Computed outward shift of the neighbours and defect formation energy of selected point defects in crystals that contain germanium

The table lists the outward shift of the neighbours and defect formation energy of 11 point defects in crystals that contain germanium. All values were calculated with MACE-MPA-0 in MACE 0.3.16.

```
crystal    crystal structure                                             defect  mean outward shift of neighbours (Å)  defect formation energy (eV)
Si3Ge4Sn                 R3m         Ge vacancy (site 1 of 4), cell of 31 atoms                                  -0.6                          2.16
Si2GeSn                P-6m2                       Sn vacancy, cell of 31 atoms                                  -0.4                          1.38
SiGe2                   P3m1         Ge vacancy (site 8 of 8), cell of 35 atoms                                  -0.3                          1.94
Si13Ge                   R3m        Si vacancy (site 2 of 13), cell of 41 atoms                                  -0.3                          2.68
SiGe2SnO8                 P1          O vacancy (site 2 of 8), cell of 35 atoms                                  -0.2                          3.67
SrPtGe3                 I4mm                       Pt vacancy, cell of 24 atoms                                  -0.1                          2.30
SiGe7Sn4                P3m1  Si-on-Ge antisite (site 7 of 7), cell of 36 atoms                                   0.0                          0.19
Si4GeSnC4                R3m          C vacancy (site 2 of 4), cell of 29 atoms                                   0.0                          2.00
ZnGeO3                   R-3                       Zn vacancy, cell of 39 atoms                                   0.1                          4.50
Ti4Si7Ge                  C2  Ge-on-Ti antisite (site 1 of 3), cell of 24 atoms                                   0.1                          3.65
ZrHfGe2O8                I-4  Zr-on-Ge antisite (site 2 of 2), cell of 24 atoms                                   0.2                         -4.34
```

In this table, the outward shift of the neighbours does not follow the defect formation energy in any clear way. The 8 crystals that contain silicon have a mean outward shift of the neighbours of -0.2 Å. The others have a mean of 0.1 Å. The outward shift of the neighbours ranges from -0.6 Å for the Ge vacancy in Si3Ge4Sn to 0.2 Å for the Zr-on-Ge antisite in ZrHfGe2O8.

Defect charge: neutral. Reference for exchanged atoms: the pure elements.